### Computed work function, surface energy and mean nearest-neighbour distance for films that contain silicon

Calculated values of the work function, surface energy and mean nearest-neighbour distance are reported for 11 films that contain silicon. CP2K was used throughout, with LDA as the method.

```
crystal         crystal structure    film  work function (eV)  surface energy (J/m²)  mean nearest-neighbour distance (Å)
SiGe2C(11-20)                P3m1   3.5 Å               4.445                    0.7                                1.945
Si2Ge2SnC(100)               Imm2   5.6 Å               4.916                    1.4                                2.068
Si3Ge2C(11-20)               P3m1   5.4 Å               4.869                    1.0                                2.126
CoSi2(110)               fluorite   9.4 Å               5.114                    2.1                                2.270
TiNiSi4(11-20)               R-3m   7.3 Å               4.694                    1.8                                2.299
TiNiSi2(100)               Pmn2_1   5.7 Å               4.609                    1.8                                2.369
ZrNiSi2(100)               Pmn2_1   7.7 Å               4.288                    1.7                                2.381
ZrTiSi3Ge(100)                 C2   4.3 Å               4.275                    1.7                                2.473
TiSi2(010)                   Fddd  10.3 Å               4.837                    2.3                                2.486
TiSiGe(001)                  C2/c   8.7 Å               3.902                    2.1                                2.498
TiSi(100)                    Cmmm   3.6 Å               3.904                    2.0                                2.653
```

A tendency for the mean nearest-neighbour distance to be smaller in crystals whose work function is larger can be seen in the table. Contrary to this tendency, CoSi2(110) has a larger work function than SiGe2C(11-20) (5.114 eV against 4.445 eV), while its mean nearest-neighbour distance is larger (2.270 Å against 1.945 Å). Another deviation is observed for TiSi2(010), whose work function is larger than that of TiNiSi2(100) (4.837 eV versus 4.609 eV). Nevertheless, the mean nearest-neighbour distance obtained for TiSi2(010), 2.486 Å, is larger than the 2.369 Å found for TiNiSi2(100). When the crystals are grouped, the 6 that contain titanium show a mean work function of 4.370 eV, while the remainder show 4.726 eV. The smallest work function is obtained for TiSiGe(001), with 3.902 eV, and the largest for CoSi2(110), with 5.114 eV.